## Lattice parameter a and effective hole mass of crystals of space group P3m1 that contain sulfur: calculated values

The table lists the lattice parameter a and effective hole mass of 13 crystals of space group P3m1 that contain sulfur. I calculated all values with GFN1-xTB in tblite.

| crystal | a (Å) | hole mass (mₑ) |
|---|---|---|
| WMo3Se5S3 | 3.3157 | 1.151 |
| W2Mo2Se5S3 | 3.2837 | 0.839 |
| W4Se7S | 3.2713 | 0.884 |
| W2Se3S | 3.2596 | 0.758 |
| W2MoSe2S4 | 3.2507 | 0.734 |
| W4Se5S3 | 3.2493 | 0.772 |
| WMo3TeS7 | 3.2439 | 0.951 |
| W2Mo2SeS7 | 3.2362 | 0.796 |
| W3MoSe2S6 | 3.2326 | 0.724 |
| W3MoSeS7 | 3.2218 | 0.762 |
| W2Mo2TeS7 | 3.2182 | 0.732 |
| W2SeS3 | 3.2182 | 0.714 |
| W4SeS7 | 3.2090 | 0.757 |

At the top of the lattice parameter a range is WMo3Se5S3 with 3.3157 Å, and at the bottom is W4SeS7 with 3.2090 Å. The lattice parameter a and the effective hole mass tend to move together in this set: crystals with a larger lattice parameter a usually have a larger effective hole mass. W2Se3S does not follow this: its lattice parameter a is larger than that of WMo3TeS7 (3.2596 Å against 3.2439 Å), yet its effective hole mass is smaller (0.758 mₑ against 0.951 mₑ). Whether each of these crystals can actually be made is not something these calculations show, and some exist only on paper.